I run PBE calculations in VASP 6.6.1 for 12 crystals that contain titanium, and the table shows the resulting mean nearest-neighbour distances. No calculation goes into the mean atomic mass. The formula fixes it.

```
crystal            mean atomic mass (u)  mean nearest-neighbour distance (Å)
HfTi2MoSi4 (Pmm2)                  60.3                               2.5897
Ti2V2Si3Sn (Pm)                    50.1                               2.4963
TiAl4Co2Pt (Amm2)                  58.6                               2.5280
TiSiGe2 (P-4m2)                    55.3                               2.4600
TiTa3 (Fm-3m)                     147.7                               2.8576
ZrTi3S8 (C222)                     40.9                               2.4220
ZrTiO4 (P2_1/c)                    33.8                               1.9880
Ti2O3 (Pnma)                       28.7                               2.0531
Ti6CrSiC4 (P-6m2)                  34.6                               2.2158
TiBe12 (I4/mmm)                    12.0                               2.1608
Ti2N2O (I4/mmm)                    27.9                               1.8958
Ti2NbN3 (P-3m1)                    38.4                               2.1375
```

I see a tendency for the mean nearest-neighbour distance to be larger in crystals whose mean atomic mass is higher. ZrTiO4 and TiBe12 go against this: ZrTiO4 has the higher mean atomic mass (33.8 u against 12.0 u), yet its mean nearest-neighbour distance is smaller, 1.9880 Å against 2.1608 Å. The mean nearest-neighbour distance ranges from 1.8958 Å for Ti2N2O up to 2.8576 Å for TiTa3.

This kind of calculation leaves open whether each of these crystals can be made, and a few of them exist only on paper.